For this table we took 12 crystals of space group P6_3/mmc and ran PET-OMat-S+D3(BJ) calculations in UPET to get their density and mean nearest-neighbour distance. Mean atomic mass was taken straight from the formula rather than from the calculations.

```json
[
  {"crystal": "NaCl", "density (g/cm³)": 1.83, "mean nearest-neighbour distance (Å)": 2.704, "mean atomic mass (u)": 29.2},
  {"crystal": "NaBeAs", "density (g/cm³)": 3.30, "mean nearest-neighbour distance (Å)": 2.485, "mean atomic mass (u)": 35.6},
  {"crystal": "MoN2", "density (g/cm³)": 7.30, "mean nearest-neighbour distance (Å)": 1.615, "mean atomic mass (u)": 41.3},
  {"crystal": "ScInO3", "density (g/cm³)": 5.27, "mean nearest-neighbour distance (Å)": 2.120, "mean atomic mass (u)": 41.6},
  {"crystal": "BaMnO3", "density (g/cm³)": 5.67, "mean nearest-neighbour distance (Å)": 2.118, "mean atomic mass (u)": 48.1},
  {"crystal": "RbNiCl3", "density (g/cm³)": 3.46, "mean nearest-neighbour distance (Å)": 2.604, "mean atomic mass (u)": 50.1},
  {"crystal": "GaS", "density (g/cm³)": 3.94, "mean nearest-neighbour distance (Å)": 2.344, "mean atomic mass (u)": 50.9},
  {"crystal": "Ba3SrNb2O9", "density (g/cm³)": 5.44, "mean nearest-neighbour distance (Å)": 2.179, "mean atomic mass (u)": 55.3},
  {"crystal": "Li3Bi", "density (g/cm³)": 4.89, "mean nearest-neighbour distance (Å)": 2.689, "mean atomic mass (u)": 57.4},
  {"crystal": "ScBiO3", "density (g/cm³)": 6.51, "mean nearest-neighbour distance (Å)": 2.245, "mean atomic mass (u)": 60.4},
  {"crystal": "Ge", "density (g/cm³)": 5.21, "mean nearest-neighbour distance (Å)": 2.465, "mean atomic mass (u)": 72.6},
  {"crystal": "CsF", "density (g/cm³)": 3.80, "mean nearest-neighbour distance (Å)": 2.903, "mean atomic mass (u)": 76.0}
]
```

Crystals whose mean nearest-neighbour distance was larger usually had a density that was lower, with some exceptions. An exception we marked was Li3Bi. Its mean nearest-neighbour distance of 2.689 Å was larger than the 2.485 Å of NaBeAs, but its density of 4.89 g/cm³ came out higher than the 3.30 g/cm³ of NaBeAs. For NaCl and Li3Bi the mean nearest-neighbour distance was practically the same (2.704 Å and 2.689 Å), while the density was not, with 1.83 g/cm³ for NaCl and 4.89 g/cm³ for Li3Bi.